For 8 crystals that contain iridium, the table gives the density of states near the Fermi level and Fermi velocity as calculated with HSE06 in the unnamed plane-wave code. The structures had been relaxed with r2SCAN before these calculations. The column of mean atomic mass comes from the formula, not from the calculations.

```
crystal             DOS within 0.2 eV of the Fermi level (states/eV per atom)  mean atomic mass (u)  mean Fermi velocity (×10⁵ m/s)
TiVIrMo (F-43m)                                                           0.2                  96.7                             3.8
TiTaIrMo (F-43m)                                                          0.2                 129.2                             4.7
TaIr3 (Cu3Au type)                                                        0.2                 189.4                             8.3
IrW (P4/mmm)                                                              0.3                 188.0                            10.2
PtIrWMo (Pmmm)                                                            0.4                 166.8                             6.3
IrRuWMo (Pmmm)                                                            0.6                 143.3                             7.4
IrRu (WC type)                                                            0.7                 146.6                             7.1
IrRu (R-3m)                                                               0.7                 146.6                             8.4
```

- In the table, the highest Fermi velocity belongs to IrW (10.2 ×10⁵ m/s) and the lowest Fermi velocity to TiVIrMo (3.8 ×10⁵ m/s).
- A higher mean atomic mass mostly goes with a higher Fermi velocity.
- One exception is PtIrWMo, whose mean atomic mass (166.8 u) is higher than that of IrRuWMo (143.3 u) while its Fermi velocity (6.3 ×10⁵ m/s) is lower than that of IrRuWMo (7.4 ×10⁵ m/s).

Calculations of this kind do not establish that each of these crystals can be prepared, and some are purely hypothetical.